Computed density, lattice parameter a and formation energy for crystals of space group Pm-3m that contain carbon

Calculations with SevenNet-l3i5, run in SevenNet, supply the density, lattice parameter a and formation energy of the 9 crystals of space group Pm-3m that contain carbon in the table. The formula alone determines the mean atomic mass, so this column is not a calculated result.

```
crystal  mean atomic mass (u)  density (g/cm³)  a (Å)  formation energy (eV/atom)
ZnCo3C                     51              8.1  3.738                     -0.0721
GaNi3C                     52              8.0  3.773                     -0.1099
Mn3AlC                     41              6.1  3.808                     -0.2662
YC6                        23              4.2  4.005                      1.5493
ScRh3C                     73              8.8  4.106                     -0.5371
Ta3AlC                    116             12.5  4.262                     -0.3587
Sc3AlC                     35              3.1  4.512                     -0.6443
Sc3SnC                     53              4.7  4.536                     -0.8097
Y3AlC                      61              4.3  4.893                     -0.4592
```

- On the whole, the lattice parameter a falls as the formation energy rises: where the formation energy is higher, the lattice parameter a is mostly smaller.
- One exception involves YC6 and GaNi3C. Although YC6 has the higher formation energy, with 1.5493 eV/atom against -0.1099 eV/atom, its lattice parameter a of 4.005 Å is larger than that of GaNi3C, 3.773 Å.
- ZnCo3C has the smallest lattice parameter a of the set and Y3AlC the largest, with 3.738 Å and 4.893 Å.